Band gap, maximum atomic spin moment and effective hole mass of crystals of three elements

The table lists the band gap, maximum atomic spin moment and effective hole mass of 6 crystals of three elements, calculated with PBE+U in VASP. The geometries come from a prior relaxation with PBE. Mean atomic mass comes from the formula alone, not from the calculations.

```
crystal  structure  band gap (eV)  max. spin moment of an atom (μB)  mean atomic mass (u)  hole mass (mₑ)
Mn2PCl        R-3m           2.01                               4.3                  44.1           0.817
KFeTe2        C2/c           0.55                               3.5                  87.5           0.776
LaGd3O6         Pm           3.83                               6.8                  70.7           1.051
YFeO3         R-3c           2.96                               4.3                  38.5           1.177
MnZn4S5     P6_3mc           1.56                               4.5                  47.7           0.687
GdGaO3         R3c           3.37                               6.8                  55.0           2.012
```

The largest effective hole mass in the table belongs to GdGaO3 (2.012 mₑ), the smallest to MnZn4S5 (0.687 mₑ). Crystals with a larger band gap mostly have a larger effective hole mass as well. An exception: LaGd3O6, with band gap 3.83 eV, has an effective hole mass of 1.051 mₑ, while YFeO3, with band gap 2.96 eV, has 1.177 mₑ. So LaGd3O6 has the larger band gap, but its effective hole mass is smaller.